**Point defects in crystals that contain sulfur: maximum gap near the Fermi level and change in volume per atom**

For 12 point defects in crystals that contain sulfur we computed the maximum gap near the Fermi level and change in volume per atom with r2SCAN+D3(BJ) in VASP 6.6.1, and the results are collected in the table.

```
crystal	crystal structure	defect	max. gap near the Fermi level (eV)	change in volume (%)
ZrHf2Se3S3	P3m1	12.5% Nb	0.31	-0.867
AgBiSCl2	Cmcm	Ge-doped, cell of 30 atoms	1.36	-1.825
WMo3Se3S5	Pm	Cl-doped, cell of 24 atoms	0.59	0.400
In2SeS	Pm	As-doped, cell of 32 atoms	0.69	0.067
ZrS2	CdI2 type	P-doped, cell of 27 atoms	0.80	-1.409
GeS2	P4_2/nmc	Zn-doped, cell of 24 atoms	1.49	-0.745
HgS	P3_221	Ga-doped, cell of 24 atoms	0.36	-3.488
ZrHf2Se2S4	C2/m	25% As	0.54	-1.723
HfPtSe2S2	Pm	Sb-doped, cell of 24 atoms	0.27	0.566
MoS2	R3m	12.5% As	0.54	-1.300
SiS2	CdI2 type	Ge-doped, cell of 27 atoms	1.51	1.046
MoSeS	P-6m2	12.5% P	0.51	-0.926
```

We looked for a trend between the change in volume per atom and the maximum gap near the Fermi level here and found none worth stating. Of the crystals in the table, 6 contain selenium. Their mean maximum gap near the Fermi level is 0.48 eV, while the others have a mean of 1.01 eV. In the maximum gap near the Fermi level column the two ends are Ge-doped SiS2 and Sb-doped HfPtSe2S2: Ge-doped SiS2 has the largest maximum gap near the Fermi level with 1.51 eV, and Sb-doped HfPtSe2S2 the smallest maximum gap near the Fermi level with 0.27 eV.